Elastic constant C12 and Young's modulus of crystals of space group P4/nmm

I used VASP with LDA to calculate the elastic constant C12 and Young's modulus of 7 crystals of space group P4/nmm, and the table lists the results.

| crystal | C12 (GPa) | Young's modulus (GPa) |
|---|---|---|
| CaClF | 43.3 | 92.1 |
| SrClF | 35.9 | 79.5 |
| PbClF | 54.4 | 64.1 |
| BaLiTeF | 21.3 | 61.4 |
| BaClF | 33.0 | 59.1 |
| ZnSe | 15.6 | 49.0 |
| KNaTe | 8.6 | 27.8 |

The elastic constant C12 is highest for PbClF and lowest for KNaTe, with values of 54.4 GPa and 8.6 GPa. The table shows a general trend of higher elastic constants C12 in crystals with higher Young's moduli. Compared with PbClF, CaClF has a higher Young's modulus, 92.1 GPa against 64.1 GPa. Its elastic constant C12, however, is lower: 43.3 GPa for CaClF and 54.4 GPa for PbClF. Taking the 4 crystals that contain chlorine as a group, I obtain a mean elastic constant C12 of 41.6 GPa, against 15.2 GPa for all other entries.